The formation energy, volume per atom and net spin moment per atom of 9 crystals that contain vanadium were calculated with PBE in VASP and are tabulated below.

| crystal | structure | formation energy (eV/atom) | volume per atom (Å³) | net moment per atom (μB) |
|---|---|---|---|---|
| TiNbV2O8 | Pm | -2.620 | 10.84 | 0.25 |
| V2In3Ir | P6_3/mmc | 0.343 | 19.46 | 0.00 |
| V4Si3Sb5 | P-4m2 | -0.129 | 17.66 | 0.00 |
| V9Ga2Sn | Pmmm | -0.127 | 14.26 | 0.01 |
| BaVBi2 | I4/mmm | -0.253 | 32.61 | 0.00 |
| HfTi2VO8 | Cmm2 | -2.952 | 11.04 | 0.08 |
| V3AlFe8 | P3m1 | -0.110 | 11.92 | 0.66 |
| V2Ga2FeRu3 | Pn-3m | -0.381 | 13.24 | 0.00 |
| V6Ni16Ge7 | Fm-3m | -0.239 | 12.39 | 0.32 |

The volume per atom broadly runs against the net spin moment per atom: crystals whose net spin moment per atom is larger mostly have a smaller volume per atom. V3AlFe8 departs from this: its net spin moment per atom is larger than that of TiNbV2O8 (0.66 μB against 0.25 μB), yet its volume per atom is larger (11.92 Å³ against 10.84 Å³). A second deviation occurs between V6Ni16Ge7 and HfTi2VO8, where the larger net spin moment per atom belongs to V6Ni16Ge7 (0.32 μB against 0.08 μB) but the volume per atom of V6Ni16Ge7, 12.39 Å³, is larger than that of HfTi2VO8, 11.04 Å³.